# Calculated minimum direct gaps of crystals of three elements

The minimum direct gaps shown below were not measured but calculated, with PBE in GPAW, for 10 crystals of three elements. The structures used here were not relaxed with the same method but had been relaxed beforehand with r2SCAN+D3(BJ). We should keep in mind that the mean atomic mass is fixed by the formula and is therefore not a calculated result.

| crystal | structure | minimum direct gap (eV) | mean atomic mass (u) |
|---|---|---|---|
| MgH2O2 | P-3m1 | 4.7 | 11.7 |
| ZnH2O2 | P-3m1 | 2.9 | 19.9 |
| CdH2O2 | P-3m1 | 2.1 | 29.3 |
| ZnCd2Cl6 | P-3m1 | 3.7 | 55.9 |
| WMoS4 | Cm | 1.2 | 68.0 |
| SnSeS | P3m1 | 1.1 | 76.6 |
| Pt4SeS7 | P3m1 | 0.8 | 90.3 |
| W4Se5S3 | Cm | 1.3 | 102.2 |
| W2Se3S | Pmn2_1 | 1.3 | 106.1 |
| Bi2TeSe2 | R-3m | 0.7 | 140.7 |

Of all the crystals listed, MgH2O2 has the largest minimum direct gap (4.7 eV) and Bi2TeSe2 the smallest (0.7 eV). There is a clear inverse trend between the minimum direct gap and the mean atomic mass. On the whole, the crystals with a larger minimum direct gap show a lower mean atomic mass.

An exception can be found in W2Se3S and SnSeS. With 1.3 eV, W2Se3S has a larger minimum direct gap than SnSeS with 1.1 eV, yet its mean atomic mass (106.1 u) is higher than the mean atomic mass of SnSeS (76.6 u). The mean minimum direct gap is 1.0 eV for the 5 crystals that contain selenium and 2.9 eV for the crystals that remain.